This page collects 9 point defects in crystals that contain molybdenum together with their distance to the site's neighbours, density of states near the Fermi level and change in volume per atom, which we calculated with PBE using the unnamed plane-wave code.

| crystal | crystal structure | defect | mean distance to neighbours (Å) | DOS within 0.4 eV of the Fermi level (states/eV per atom) | change in volume (%) |
|---|---|---|---|---|---|
| Cr3MoO8 | Pm | 12.5% N | 1.89 | 0.34 | 0.73 |
| TaMoCN | P3m1 | 12.5% O | 2.29 | 0.37 | 0.50 |
| Mo3B | Cmcm | N-doped, cell of 24 atoms | 2.32 | 0.67 | -0.68 |
| W2MoSi6 | Fmmm | Zr-doped, cell of 27 atoms | 2.69 | 0.21 | 2.20 |
| FeMoSbP | Pm | 25% W | 2.69 | 0.77 | -0.12 |
| WMoSi2Ge2 | Amm2 | 16.7% Hf | 2.73 | 0.26 | 1.40 |
| Mo5Ge3 | I4/mcm | 8.33% In | 2.75 | 0.65 | 1.62 |
| Al2Mo | Cmmm | Cd-doped, cell of 54 atoms | 2.83 | 0.68 | 0.71 |
| NbAl10Mo | R-3 | Ta-doped, cell of 48 atoms | 2.83 | 0.24 | 0.73 |

Looking at the change in volume per atom, the values span from -0.68 % for N-doped Mo3B to 2.20 % for Zr-doped W2MoSi6. Crystals with a higher density of states near the Fermi level mostly have a smaller change in volume per atom, although the trend is not strict. One exception to this is Mo5Ge3 with 8.33% In, which has a higher density of states near the Fermi level than Ta-doped NbAl10Mo (0.65 states/eV per atom against 0.24 states/eV per atom), yet its change in volume per atom of 1.62 % is larger than the 0.73 % of Ta-doped NbAl10Mo.